We calculate the work function and density of states near the Fermi level of 11 films with (11-20) faces with PBE, using CP2K 2026.2, and collect the results in the table below. We first relax all structures with PBEsol and then run the calculations on them.

| crystal | crystal structure | film | work function (eV) | DOS within 0.2 eV of the Fermi level (states/eV per atom) |
|---|---|---|---|---|
| TiW2(11-20) | CdI2 type | 4.4 Å | 4.6 | 1.39 |
| TiCrSb2(11-20) | P-3m1 | 4.0 Å | 4.9 | 1.10 |
| Ti3Ta2NbC3(11-20) | – | 9 Å, Nb at the surface | 3.2 | 0.78 |
| Nb4C3(11-20) | R3m | 6.2 Å | 3.7 | 0.74 |
| TiNbAlC(11-20) | P-3m1 | 6.1 Å | 3.3 | 0.70 |
| SrMn2As2(11-20) | P-3m1 | 7.9 Å | 3.4 | 0.70 |
| ZrWC(11-20) | P3m1 | 6.2 Å | 3.2 | 0.61 |
| CdCuS2(11-20) | P3m1 | 3.8 Å | 5.9 | 0.52 |
| TiTaC2(11-20) | R-3m | 7.7 Å | 4.0 | 0.34 |
| PtTeSe(11-20) | P3m1 | 5.9 Å | 5.0 | 0.33 |
| HfMoN2(11-20) | P-6m2 | 7.2 Å | 3.1 | 0.32 |

The density of states near the Fermi level does not follow the work function in any clear way across these crystals.